Calculated Debye temperature and longitudinal speed of sound of crystals that contain platinum

The table gives Debye temperature and longitudinal speed of sound for 15 crystals that contain platinum, calculated with PET-OMat-S in UPET 0.3.1.

```
crystal      structure  elastic Debye temperature (K)  longitudinal speed of sound (km/s)
Fe2NiPtB4           Pm                         519.47                                 6.2
CaPtB2O6           R-3                         449.23                                 5.9
PtRu5            P-6m2                         439.51                                 5.9
Fe3Ni5Pt2         C2/m                         443.88                                 5.8
Co2Ni3Pd2Pt       Pmm2                         385.64                                 5.0
Al2NiPt         Pmn2_1                         321.90                                 4.8
Al2Cu2Pt           R3m                         310.69                                 4.6
AlAgPtRh          Pmmm                         276.01                                 4.5
Mg2PtSn       P6_3/mmc                         261.56                                 4.2
Pd3Pt2IrGe3         Pm                         241.96                                 4.1
PdPtGe              Pm                         222.04                                 4.0
CrPdPt3             Cm                         295.25                                 4.0
PdPtSiGe          P2_1                         261.37                                 3.8
Ag2Au2Pt          P2/m                         188.04                                 3.4
ZrHfAlPt         F-43m                          89.15                                 3.4
```

The 4 crystals that contain nickel have a mean longitudinal speed of sound of 5.5 km/s. The others average 4.3 km/s. A higher Debye temperature tends to go with a higher longitudinal speed of sound, though not in every case. CrPdPt3 goes against this. Its Debye temperature is higher than that of Mg2PtSn (295.25 K against 261.56 K), yet its longitudinal speed of sound is lower (4.0 km/s against 4.2 km/s).